Crystals that contain scandium: Fermi velocity, density and mean nearest-neighbour distance

This table holds calculated values of the Fermi velocity, density and mean nearest-neighbour distance for 6 crystals that contain scandium. The calculations were done in SIESTA 5.4.2 at the RPBE level. The mean atomic mass follows from the formula and does not depend on the calculations.

| crystal | structure | mean atomic mass (u) | mean Fermi velocity (×10⁵ m/s) | density (g/cm³) | mean nearest-neighbour distance (Å) |
|---|---|---|---|---|---|
| ScCd | CsCl type | 78.7 | 3.35 | 5.720 | 3.0959 |
| ScAg | CsCl type | 76.4 | 4.22 | 6.068 | 3.0060 |
| ScCu | CsCl type | 54.3 | 4.65 | 5.105 | 2.8407 |
| ScAl | CsCl type | 36.0 | 4.60 | 3.029 | 2.9478 |
| ScSi | Cmcm | 36.5 | 4.22 | 3.279 | 2.6209 |
| ScB2 | P6/mmm | 22.2 | 5.94 | 3.620 | 2.0630 |

- The highest Fermi velocity in the table belongs to ScB2 (5.94 ×10⁵ m/s). The lowest Fermi velocity belongs to ScCd (3.35 ×10⁵ m/s).
- There is a general tendency for the mean atomic mass to be lower in crystals whose Fermi velocity is higher.
- An exception appears with ScCu and ScAl. The mean atomic mass of ScCu is higher (54.3 u, against 36.0 u for ScAl), even though ScCu has the higher Fermi velocity (4.65 ×10⁵ m/s, against 4.60 ×10⁵ m/s).